### A table of volume per atom and band gap for crystals of space group P-3m1 that contain selenium

For 7 crystals of space group P-3m1 that contain selenium, the following table gives the volume per atom and band gap as calculated with PBE in VASP.

| crystal | volume per atom (Å³) | band gap (eV) |
|---|---|---|
| SnPb2Se3 | 29.3 | 0.12 |
| Cd4Se3 | 25.9 | 0.00 |
| Mg3TeSe2 | 22.7 | 0.47 |
| Sc2SnSe5 | 28.4 | 0.79 |
| InBSe2 | 19.6 | 0.00 |
| Pb3Te2Se | 33.5 | 0.69 |
| Pt2Se3 | 21.5 | 0.00 |

As a rule of thumb, the band gap tends to be larger where the volume per atom is larger. There are exceptions. Not all crystals follow this pattern. The volume per atom is larger for SnPb2Se3 (29.3 Å³) than for Mg3TeSe2 (22.7 Å³), whereas the band gap of SnPb2Se3 (0.12 eV) is smaller than that of Mg3TeSe2 (0.47 eV). PBE usually gives volumes slightly larger than measured, and so densities slightly too low.